Values of entropy at 298 K, linear thermal expansion coefficient at 300 K, density and heat capacity at 300 K for crystals that contain gallium

The table below lists the entropy at 298 K, linear thermal expansion coefficient at 300 K, density and heat capacity at 300 K of 8 crystals that contain gallium, calculated with PBEsol in VASP 6.6.1.

\begin{tabular}{lrrrrr}
\hline
crystal & structure & entropy at 298 K (J/(K·mol of atoms)) & linear thermal expansion at 300 K (×10⁻⁶/K) & density (g/cm³) & isobaric heat capacity at 300 K (J/(K·mol of atoms)) \\
\hline
GaAl3N4 & Cm & 12.0 & 3.1 & 4.013 & 16 \\
GaAl3As4 & I-42m & 29.3 & 4.0 & 4.085 & 22 \\
GaP & P4\_2/mnm & 27.0 & 4.5 & 3.943 & 22 \\
Ga4SbAs3 & P3m1 & 34.9 & 6.0 & 5.379 & 24 \\
LiGaS2 & I-42d & 25.7 & 9.0 & 2.967 & 22 \\
GaIr & CsCl type & 34.9 & 9.6 & 15.771 & 24 \\
GaCo & CsCl type & 29.1 & 11.7 & 9.329 & 24 \\
VGaNi2 & Heusler & 35.3 & 14.8 & 8.431 & 25 \\
\hline
\end{tabular}

Crystals with a higher density generally have a higher heat capacity at 300 K as well. Against this tendency, the heat capacity at 300 K of GaAl3N4 is lower than that of LiGaS2, 16 J/(K·mol of atoms) as opposed to 22 J/(K·mol of atoms), even though GaAl3N4 has the higher density of the two (4.013 g/cm³ as opposed to 2.967 g/cm³). At 15.771 g/cm³, GaIr has the highest density in the table, and LiGaS2, at 2.967 g/cm³, has the lowest. A similar density, 4.013 g/cm³ for GaAl3N4 and 3.943 g/cm³ for GaP, does not imply a similar heat capacity at 300 K here, since the values are 16 J/(K·mol of atoms) and 22 J/(K·mol of atoms).